For 10 crystals that contain silicon, we calculated the density and maximum zone-centre phonon frequency without LO shift with PBEsol, using VASP 6.6.1. The results are collected in the table that follows.

```
crystal  structure  density (g/cm³)  max. phonon at Γ, no LO shift (cm⁻¹)
TiSiC2      P6_3mc            3.592                                 790.5
FeNiSi2     Pmn2_1            6.168                                 497.0
Fe2Si3       P-4c2            5.584                                 528.9
ZrSiO4      P2_1/c            5.051                                 832.0
PtSi          Pmma           12.998                                 279.8
NbSiC2         R3m            4.957                                 700.0
Si5SnC6       P3m1            4.084                                 930.8
Si9Ge         Imm2            2.662                                 502.2
WMoSi4        C2/m            8.140                                 440.0
VWSi4         Cmmm            7.391                                 429.8
```

The density and the maximum zone-centre phonon frequency without LO shift are broadly linked in an inverse way, in that crystals with a higher density mostly show a lower maximum zone-centre phonon frequency without LO shift. The tendency does not hold everywhere. Compared with Si9Ge, ZrSiO4 has a higher density (5.051 g/cm³ against 2.662 g/cm³) but a higher maximum zone-centre phonon frequency without LO shift (832.0 cm⁻¹ against 502.2 cm⁻¹). On average, the density is 4.211 g/cm³ for the 3 crystals that contain carbon and 6.856 g/cm³ for the remaining ones.